Let us work through a set of 14 crystals that contain antimony. Their densities of states near the Fermi level were calculated with VASP 6.6.1 at the LAK level and are listed below. A relaxation with PBEsol provided the crystal structures for these calculations. The mean atomic mass listed here follows from the formula and does not depend on the calculations.

```
crystal	DOS within 0.2 eV of the Fermi level (states/eV per atom)	mean atomic mass (u)
BaPtSb (P-6m2)	0.61	151.39
LaInRh2Sb (I4mm)	0.57	116.26
InSbTe2Se (Imm2)	0.36	114.15
In2Ni3Ag3Sb2 (Pmm2)	0.36	97.28
CdSnSbP (R3m)	0.34	95.96
Ga2In2Sb3P (R3m)	0.07	95.67
Ni3Sn2Sb2 (Cm)	0.38	93.86
InSbAsP (Pmm2)	0.25	85.62
ZnSiSb2 (R3m)	0.16	84.25
AlGa3Sb2N2 (Cmm2)	0.25	63.46
GaBSbP3 (P3m1)	0.27	49.20
AlBSbN (Pmm2)	0.23	43.39
AlFeSb2O6 (C2/m)	0.26	42.23
B4Sb2PN (R3m)	0.08	41.47
```

- The highest density of states near the Fermi level in the table belongs to BaPtSb (0.61 states/eV per atom). The lowest belongs to Ga2In2Sb3P (0.07 states/eV per atom).
- In most rows, the density of states near the Fermi level is higher when the mean atomic mass is higher. This is a tendency rather than a strict rule.
- Compare Ga2In2Sb3P and AlFeSb2O6. Ga2In2Sb3P has the higher mean atomic mass, 95.67 u against 42.23 u. But its density of states near the Fermi level, 0.07 states/eV per atom, is lower than the 0.26 states/eV per atom of AlFeSb2O6.
- The mean atomic mass alone does not settle the density of states near the Fermi level. For In2Ni3Ag3Sb2 and Ga2In2Sb3P, the mean atomic mass is 97.28 u and 95.67 u, nearly equal, but the density of states near the Fermi level is 0.36 states/eV per atom and 0.07 states/eV per atom.
- Splitting the table helps here. The 5 crystals that contain phosphorus average 0.20 states/eV per atom in density of states near the Fermi level, while the rest average 0.35 states/eV per atom.